# Calculated densities of states near the Fermi level of crystals of space group P3m1

For 7 crystals of space group P3m1, the densities of states near the Fermi level were calculated with PBEsol using SIESTA. The results are given in the table. All crystal structures were relaxed beforehand with PBE. The mean atomic mass is not a calculated result but follows directly from the chemical formula.

| crystal | DOS within 0.2 eV of the Fermi level (states/eV per atom) | mean atomic mass (u) |
|---|---|---|
| SiGe2Sn | 0.1 | 73.01 |
| Al2Ga2AsN3 | 0.1 | 38.79 |
| GaTlBi2 | 0.2 | 173.02 |
| HfTiTaN3 | 0.4 | 74.89 |
| GaAuBi2 | 0.5 | 171.16 |
| AuGe2SbTe5 | 0.6 | 122.44 |
| ZrHfTaO6 | 0.7 | 60.74 |

No clear relation between the density of states near the Fermi level and the mean atomic mass is apparent in this table.